Calculations with LDA in the unnamed plane-wave code were carried out for 9 point defects in crystals that contain sulfur, and the resulting defect formation energy, outward shift of the neighbours and maximum shift of a host atom are collected below.

```
crystal      crystal structure                                               defect  defect formation energy (eV)  mean outward shift of neighbours (Å)  max. shift of a host atom (Å)
In2SiS                     R3m                          S vacancy, cell of 27 atoms                         2.258                                −0.544                           1.20
Cd7Te2S5                   R3m           Cd vacancy (site 2 of 7), cell of 41 atoms                         2.897                                −0.180                           0.51
TiSnS4                     I-4                  Ti-on-Sn antisite, cell of 30 atoms                        −2.295                                −0.155                           0.16
In4SeS5                     C2     Se-on-S antisite (site 3 of 3), cell of 40 atoms                         0.390                                 0.069                           0.11
Hg8Te2Se3S3               P3m1           Hg vacancy (site 8 of 8), cell of 47 atoms                         1.660                                −0.137                           0.48
SnPbSeS                      –           Pb-on-Se antisite, sheet, cell of 36 atoms                         2.681                                −0.084                           0.38
MgCdS2                    P3m1  S vacancy (next to 1 Cd and 3 Mg), cell of 35 atoms                         3.692                                −0.250                           0.82
TaNbTe2S2                P-6m2                         Nb vacancy, cell of 23 atoms                         1.933                                −0.034                           0.10
GeSnSeS3                  C2/m                   S-on-Ge antisite, cell of 24 atoms                         1.402                                 0.003                           0.04
```

Of the crystals listed, the Se-on-S antisite in In4SeS5 has the largest outward shift of the neighbours, at 0.069 Å, and the S vacancy in In2SiS the smallest, at −0.544 Å. A larger outward shift of the neighbours mostly goes with a smaller maximum shift of a host atom. An exception is seen for the Se-on-S antisite in In4SeS5 and the Nb vacancy in TaNbTe2S2: the Se-on-S antisite in In4SeS5 has the larger outward shift of the neighbours of the two (0.069 Å against −0.034 Å), yet its maximum shift of a host atom is larger (0.11 Å against 0.10 Å). A mean outward shift of the neighbours of −0.037 Å is obtained for the 4 crystals that contain selenium, compared with −0.233 Å for the rest. The defects considered are neutral, and the energies refer to atoms exchanged with the pure elements.